## Calculation record: density, bulk modulus and volume per atom of crystals of four elements

The following table holds the density, bulk modulus and volume per atom of 11 crystals of four elements. The values come from calculations in VASP with PBEsol.

| crystal | structure | density (g/cm³) | bulk modulus (GPa) | volume per atom (Å³) |
|---|---|---|---|---|
| Mg2AgPdSb2 | P-4m2 | 6.53 | 77.04 | 21.459 |
| Ba2AuClO2 | R-3m | 5.93 | 47.12 | 25.151 |
| AlGa2BN4 | P-42m | 5.06 | 226.33 | 9.574 |
| BaGaGeH | P3m1 | 5.70 | 49.28 | 20.429 |
| Ba2TaVO6 | P4/mmm | 7.67 | 166.61 | 13.050 |
| BaAlGeH | P3m1 | 4.78 | 50.82 | 20.650 |
| Mg3Be2Se4S | I-4m2 | 3.40 | 60.57 | 21.405 |
| ZrTi2SiO8 | Cmmm | 4.63 | 229.80 | 10.258 |
| BaSrHgAs2 | P3m1 | 6.38 | 42.12 | 29.974 |
| Zr2HfTiN2 | Amm2 | 8.26 | 197.33 | 14.645 |
| Sr2HfSnO6 | P4/m | 7.05 | 160.82 | 13.386 |

Of all entries, Zr2HfTiN2 has the highest density (8.26 g/cm³) and Mg3Be2Se4S the lowest density (3.40 g/cm³). Within this table, knowing the density of a crystal does not indicate its bulk modulus.